## Computed electron affinity, ionisation energy and minimum direct gap for films with (110) faces

I calculated the electron affinity, ionisation energy and minimum direct gap of 8 films with (110) faces with TPSS in VASP 6.6.1, and the table below lists the results. Before these runs, the structures were relaxed with PBE.

```json
[
  {"crystal": "HgSe(110)", "crystal structure": "zinc blende", "film": "8.9 Å", "electron affinity (eV)": 4.71, "ionisation energy (eV)": 5.39, "minimum direct gap (eV)": 0.678},
  {"crystal": "ZnO(110)", "crystal structure": "zinc blende", "film": "9.8 Å", "electron affinity (eV)": 4.71, "ionisation energy (eV)": 5.93, "minimum direct gap (eV)": 1.222},
  {"crystal": "V2Cd2O7(110)", "crystal structure": "C2/m", "film": "5.5 Å", "electron affinity (eV)": 4.62, "ionisation energy (eV)": 7.26, "minimum direct gap (eV)": 2.681},
  {"crystal": "AlP(110)", "crystal structure": "zinc blende", "film": "11.7 Å", "electron affinity (eV)": 4.42, "ionisation energy (eV)": 5.80, "minimum direct gap (eV)": 1.777},
  {"crystal": "SiS2(110)", "crystal structure": "I-42d", "film": "7.6 Å", "electron affinity (eV)": 4.34, "ionisation energy (eV)": 6.85, "minimum direct gap (eV)": 2.527},
  {"crystal": "Pb2TeS(110)", "crystal structure": "P4/mmm", "film": "9.5 Å", "electron affinity (eV)": 4.03, "ionisation energy (eV)": 4.40, "minimum direct gap (eV)": 0.370},
  {"crystal": "Li3Sb(110)", "crystal structure": "Fm-3m", "film": "4.6 Å", "electron affinity (eV)": 2.73, "ionisation energy (eV)": 3.47, "minimum direct gap (eV)": 0.741},
  {"crystal": "NbN(110)", "crystal structure": "I4_1md", "film": "5.1 Å", "electron affinity (eV)": 2.67, "ionisation energy (eV)": 2.86, "minimum direct gap (eV)": 0.333}
]
```

Where the ionisation energy is higher, the electron affinity is usually larger too. The rule is not strict. SiS2(110) and HgSe(110) do not fit the trend: ionisation energy 6.85 eV against 5.39 eV, yet electron affinity 4.34 eV against 4.71 eV, so the electron affinity of SiS2(110) is smaller.